Crystals of space group C2: calculated band gap and formation energy

The following table contains calculated band gap and formation energy for 9 crystals of space group C2. All calculations used r2SCAN and were run in VASP.

```
crystal       band gap (eV)  formation energy (eV/atom)
AlGaInSbAs2            0.52                     -0.3664
AlIn3As2N2             0.19                     -0.3507
Li4ZrTiO6              3.44                     -2.9693
YSc2AlSi4O14           4.71                     -3.3838
Cu3AuSn4               0.00                     -0.0276
Al2B3Sb5               0.88                      0.2153
Y2TaNbO8               4.13                     -3.5614
Si3Ge5Pb2              0.19                      0.1382
AlIn3As2P2             1.16                     -0.4533
```

The values of formation energy span the interval between -3.5614 eV/atom, for Y2TaNbO8, and 0.2153 eV/atom, for Al2B3Sb5. On the whole, the band gap tends to be smaller where the formation energy is higher. The trend does not hold for Al2B3Sb5 and AlIn3As2N2. The formation energy is higher for Al2B3Sb5 (0.2153 eV/atom) than for AlIn3As2N2 (-0.3507 eV/atom), but the band gap of Al2B3Sb5, 0.88 eV, is larger than the 0.19 eV of AlIn3As2N2.

No conclusion about the synthesis of these crystals can be drawn from calculations of this type, and some of the structures exist only on paper.